### Calculated maximum atomic spin moment and volume per atom of crystals that contain manganese

The table lists the maximum atomic spin moment and volume per atom of 15 crystals that contain manganese, which we calculate with PBE+U in VASP. Unlike the other columns, the mean atomic mass results from the formula alone.

| crystal | structure | mean atomic mass (u) | max. spin moment of an atom (μB) | volume per atom (Å³) |
|---|---|---|---|---|
| Ti2MnP2O10 | Fdd2 | 25 | 4.7 | 11.4 |
| Li2Nb2MnO7 | I4/mmm | 31 | 4.7 | 12.1 |
| Cs3MnCo2F9 | P6_3/mmc | 50 | 4.7 | 16.9 |
| Sr2MnB6O12 | R-3 | 23 | 4.7 | 11.5 |
| LaNbMn2O6 | Pc | 44 | 4.6 | 12.8 |
| Mn2CoSb2O8 | P2_1/c | 42 | 4.6 | 17.2 |
| Mn2Zn2Ga2O7 | P6_3/mmc | 38 | 4.6 | 12.2 |
| VMn5Cr6O16 | P1 | 32 | 4.6 | 11.4 |
| MnCrFeO4 | Imma | 32 | 4.5 | 11.4 |
| RbKMnO2 | C2/c | 42 | 4.5 | 20.7 |
| Ba4MnAuO6 | Cmcm | 75 | 4.2 | 18.9 |
| Ba5Mn3O10 | I4/mmm | 56 | 4.1 | 16.1 |
| Ca5Mn4CO13 | Pm | 28 | 3.9 | 12.3 |
| KMnGeO4 | P2_1 | 33 | 3.8 | 16.6 |
| Cs3KMn2F12 | P-4m2 | 43 | 3.0 | 20.2 |

The 3 crystals that contain potassium have a mean volume per atom of 19.2 Å³, and the others have one of 13.7 Å³. Sorting by mean atomic mass, we find that the volume per atom mostly rises along with it. A comparison of Ba5Mn3O10 and RbKMnO2 runs against this tendency. Ba5Mn3O10 has the higher mean atomic mass of the two (56 u against 42 u), while its volume per atom (16.1 Å³) is smaller than that of RbKMnO2 (20.7 Å³).